For 20 crystals of space group P4/mmm that contain molybdenum, the maximum zone-centre phonon frequency without LO shift, formation energy and minimum optical phonon frequency were calculated with PET-OMat-S using UPET, and the results are collected in the table below. Unlike the other columns, the mean atomic mass requires no calculation, as it is fixed by the formula.

```
crystal    max. phonon at Γ, no LO shift (cm⁻¹)  formation energy (eV/atom)  mean atomic mass (u)  min. optical phonon at Γ (cm⁻¹)
WMo                                      262.23                        0.36                139.90                             74.0
CoMo3                                    251.38                        0.16                 86.70                             92.9
Re5Mo3                                   168.13                        0.16                152.36                           -102.5
AlCu2Mo3                                 346.08                        0.11                 73.65                             82.6
WMoN2                                    392.51                        0.02                 76.95                           -400.1
NbMo3                                    263.12                       -0.07                 95.19                            157.2
Al2Mo                                    379.22                       -0.07                 49.97                            156.5
Nb2Ru9Mo                                 198.00                       -0.07                 99.28                             90.0
NbMo2                                    251.75                       -0.08                 94.94                             92.2
TiFe2Mo                                  302.15                       -0.10                 63.88                            152.3
Ta2VMo3                                  286.59                       -0.13                116.78                             63.0
Ta2NbMo3                                 242.89                       -0.15                123.78                             66.6
Ta5Mo3                                   220.21                       -0.16                149.07                             39.9
Al5CuWMo                                 381.55                       -0.18                 59.78                             92.4
TiAl2Mo                                  302.95                       -0.22                 49.45                            117.9
Ti2NiMo                                  295.31                       -0.28                 62.59                            117.9
Ti2VMoSi8                                365.13                       -0.41                 38.94                            102.9
Ti3Ru2Mo                                 332.01                       -0.52                 73.62                             94.6
TiMoCN                                   548.17                       -0.65                 42.46                             76.4
ZrMoN2                                   474.28                       -0.96                 53.80                           -163.3
```

On the whole, the mean atomic mass tends to fall as the maximum zone-centre phonon frequency without LO shift rises. Compare WMoN2 with TiAl2Mo: the former has the higher maximum zone-centre phonon frequency without LO shift, at 392.51 cm⁻¹ against 302.95 cm⁻¹, but its mean atomic mass of 76.95 u is higher than the 49.45 u of TiAl2Mo. Averaged over the 3 crystals that contain nitrogen, the maximum zone-centre phonon frequency without LO shift is 471.65 cm⁻¹. The remaining crystals average 285.22 cm⁻¹. TiMoCN tops the table for maximum zone-centre phonon frequency without LO shift with 548.17 cm⁻¹, while Re5Mo3 comes last with 168.13 cm⁻¹. By convention, imaginary phonon frequencies are reported here with a minus sign. Their presence shows that the structure, as it stands, is not stable.